## Results for crystals of space group P4/mmm that contain nitrogen: density of states near the Fermi level, maximum atomic spin moment and formation energy

For 6 crystals of space group P4/mmm that contain nitrogen, we calculated the density of states near the Fermi level, maximum atomic spin moment and formation energy with PBE, using SIESTA 5.4.2. The results are collected in the table below.

| crystal | DOS within 0.2 eV of the Fermi level (states/eV per atom) | max. spin moment of an atom (μB) | formation energy (eV/atom) |
|---|---|---|---|
| Cd2Co6CN | 1.14 | 1.1 | 0.039 |
| Mn6Ga2CN | 0.76 | 1.4 | −0.248 |
| HfVN2 | 0.69 | 1.5 | −1.537 |
| Cd2Fe6CN | 0.96 | 2.2 | 0.029 |
| ZrCrN2 | 0.37 | 2.8 | −1.264 |
| Mn6Cd2CN | 0.59 | 3.2 | −0.111 |

Crystals with a larger maximum atomic spin moment mostly show a lower density of states near the Fermi level, although not every pair need follow this. One exception is given by Cd2Fe6CN and Mn6Ga2CN: the maximum atomic spin moment is larger for Cd2Fe6CN (2.2 μB) than for Mn6Ga2CN (1.4 μB), while the density of states near the Fermi level is higher for Cd2Fe6CN (0.96 states/eV per atom) than for Mn6Ga2CN (0.76 states/eV per atom). Averaged over the 3 crystals that contain cadmium, the density of states near the Fermi level is 0.90 states/eV per atom. For the remaining crystals it is 0.61 states/eV per atom.